Overview of gap between filled and empty levels and maximum atomic spin moment in point defects in crystals that contain oxygen

This table lists the gap between filled and empty levels and maximum atomic spin moment of 10 point defects in crystals that contain oxygen, as calculated with OFR2 in VASP 6.6.1. All calculations start from structures relaxed with r2SCAN.

```
crystal    crystal structure                       defect  gap between filled and empty levels (eV)  max. spin moment of an atom (μB)
SrTiO3                I4/mcm   Mn-doped, cell of 40 atoms                                       1.6                               2.6
LiLa2FeO6                R-3   Ba-doped, cell of 40 atoms                                       0.0                               2.3
Ba2ZrO4               I4/mmm    V-doped, cell of 35 atoms                                       0.9                               0.9
PbTiO3                  P4mm    C-doped, cell of 30 atoms                                       0.5                               0.7
YAlO3                   Pnma   Sn-doped, cell of 40 atoms                                       0.3                               0.4
Zr3TiO8                P-43m   Bi-doped, cell of 48 atoms                                       0.4                               0.2
KBi2SbO6                  R3  K vacancy, cell of 39 atoms                                       0.2                               0.2
TaInO4                  P2/c                       25% Zn                                       0.0                               0.1
ScVO4               I4_1/amd   Hf-doped, cell of 48 atoms                                       0.0                               0.1
LaNbO4                I4_1/a   Hf-doped, cell of 48 atoms                                       0.0                               0.1
```

Crystals with a larger maximum atomic spin moment mostly have a larger gap between filled and empty levels as well. Not every pair follows this. For Ba-doped LiLa2FeO6, the maximum atomic spin moment is larger than for Bi-doped Zr3TiO8 (2.3 μB against 0.2 μB), but the gap between filled and empty levels is smaller (0.0 eV against 0.4 eV).